Table of Poisson's ratio and Young's modulus for crystals of space group P4/mmm that contain oxygen

For 12 crystals of space group P4/mmm that contain oxygen, we report the Poisson's ratio and Young's modulus as obtained from calculations with PET-OMat-S, run in UPET 0.3.1.

```
crystal,Poisson's ratio,Young's modulus (GPa)
CdCuO2,0.3966,86.78
CrPbO2,0.3345,107.34
CaYFe2O5,0.3301,124.29
LaFeSO2,0.3059,140.98
Re3MoO12,0.2936,278.06
CsYV2O6,0.2900,203.18
BaZrGa2O6,0.2720,225.20
BaSrHf2O6,0.2451,244.51
K2HfMoO6,0.2239,242.54
Sr3HfMn2O9,0.2212,225.40
K2TiWO6,0.2181,260.72
La3Al2FeO9,0.2052,275.86
```

Of all entries, Re3MoO12 has the highest Young's modulus, at 278.06 GPa, while CdCuO2 has the lowest Young's modulus, at 86.78 GPa. In general, the Poisson's ratio runs against the Young's modulus: where the Young's modulus is higher, the Poisson's ratio is usually lower. One departure from this trend is Re3MoO12: its Young's modulus of 278.06 GPa is higher than that of Sr3HfMn2O9 (225.40 GPa), yet its Poisson's ratio, 0.2936, is higher than the 0.2212 of Sr3HfMn2O9.